## Calculation results for crystals that contain potassium, band gap and effective hole mass

VASP was used with r2SCAN to calculate the band gap and effective hole mass of 9 crystals that contain potassium. The table gives the results. All structures had first been relaxed with PBEsol.

```json
[
  {"crystal": "KSnP (P6_3mc)", "band gap (eV)": 1.234, "hole mass (mₑ)": 0.5},
  {"crystal": "CsKSe3 (Cm)", "band gap (eV)": 0.904, "hole mass (mₑ)": 1.6},
  {"crystal": "CsRbK2Se6 (Cm)", "band gap (eV)": 0.955, "hole mass (mₑ)": 1.5},
  {"crystal": "K2LiBiCl6 (P4/mmm)", "band gap (eV)": 1.885, "hole mass (mₑ)": 0.2},
  {"crystal": "CsKMnF4 (I4mm)", "band gap (eV)": 2.659, "hole mass (mₑ)": 1.3},
  {"crystal": "KLiTa2O6 (C2)", "band gap (eV)": 4.753, "hole mass (mₑ)": 1.6},
  {"crystal": "KInBrCl (P4mm)", "band gap (eV)": 2.965, "hole mass (mₑ)": 1.1},
  {"crystal": "K2AlInTe4 (I-42m)", "band gap (eV)": 1.626, "hole mass (mₑ)": 0.6},
  {"crystal": "RbKMnF4 (I4mm)", "band gap (eV)": 2.357, "hole mass (mₑ)": 1.2}
]
```

The band gap and the effective hole mass are not clearly related here. The crystals that contain caesium number 3. They have a mean effective hole mass of 1.5 mₑ. For the rest it is 0.9 mₑ.